**Oxygen vacancies in crystals that contain oxygen: calculated maximum shift of a host atom and defect formation energy**

Below are 11 oxygen vacancies in crystals that contain oxygen. For each one, SevenNet calculations at the SevenNet-0+D3(BJ) level give the maximum shift of a host atom and defect formation energy shown.

| crystal | crystal structure | defect | max. shift of a host atom (Å) | defect formation energy (eV) |
|---|---|---|---|---|
| SnSiO4 | P2 | O vacancy (site 4 of 6), cell of 35 atoms | 1.7 | 2.835 |
| SiGeO4 | P2_1 | O vacancy (site 3 of 4), cell of 23 atoms | 0.9 | 5.237 |
| GeSn3O8 | Pmmm | O vacancy (site 1 of 4), cell of 23 atoms | 0.7 | 3.943 |
| ZnCdO2 | R3m | O vacancy (next to 3 Cd and 1 Zn), cell of 27 atoms | 0.3 | 2.506 |
| Ba2AlSbO6 | P4/mmm | O vacancy (next to 1 Al and 1 Sb), cell of 29 atoms | 0.3 | 3.213 |
| SiO2 | I-4m2 | O vacancy (site 3 of 3), cell of 29 atoms | 0.3 | 5.868 |
| LiTaO3 | R3c | O vacancy, cell of 39 atoms | 0.3 | 6.194 |
| Mg3Zn4O7 | R3m | O vacancy (site 4 of 7), cell of 41 atoms | 0.3 | 6.103 |
| Zr3HfO8 | Amm2 | O vacancy (site 3 of 6), cell of 23 atoms | 0.1 | 6.137 |
| YNbO4 | C2/c | O vacancy (4-fold site), cell of 23 atoms | 0.1 | 6.206 |
| HfO2 | Pca2_1 | O vacancy (4-fold site), cell of 23 atoms | 0.1 | 7.257 |

As the maximum shift of a host atom rises, the defect formation energy tends to fall. The O vacancy in SiGeO4 and the O vacancy in ZnCdO2 go against the tendency. The maximum shift of a host atom of the O vacancy in SiGeO4 is larger (0.9 Å, compared with 0.3 Å), and still its defect formation energy is higher: 5.237 eV compared with 2.506 eV.

We treat the defects as neutral and take the pure elements as the source and sink for added or removed atoms.